Crystals of space group F-43m and their net spin moments per atom

We calculated the net spin moments per atom of 10 crystals of space group F-43m with r2SCAN, using VASP 6.6.1, and the results are listed below. We did not relax the structures with the same method. They had already been relaxed with PBE+U. The mean atomic mass in the table is not a calculated result. It follows directly from the formula.

| crystal | net moment per atom (μB) | mean atomic mass (u) |
|---|---|---|
| Mn5HgO8 | 1.5 | 43.09 |
| ZnFe4CoO8 | 1.2 | 33.98 |
| MnCdFe4O8 | 1.1 | 37.05 |
| Mn4CdCoO8 | 0.9 | 37.08 |
| Mn4CdFeO8 | 0.9 | 36.86 |
| Cr4CdCoO8 | 0.6 | 36.24 |
| Mn4Sn4O13 | 0.5 | 42.98 |
| ZnNi5O8 | 0.1 | 34.77 |
| Ni4GeSnO8 | 0.0 | 39.58 |
| FeAg4F7 | 0.0 | 51.69 |

In this table there is no clear relation between net spin moment per atom and mean atomic mass. The 5 crystals that contain manganese have a mean net spin moment per atom of 1.0 μB. For the others the mean is 0.4 μB. Keep in mind that not every crystal listed here has necessarily been made. Some are known only from calculations, and these calculations cannot show whether they can be made.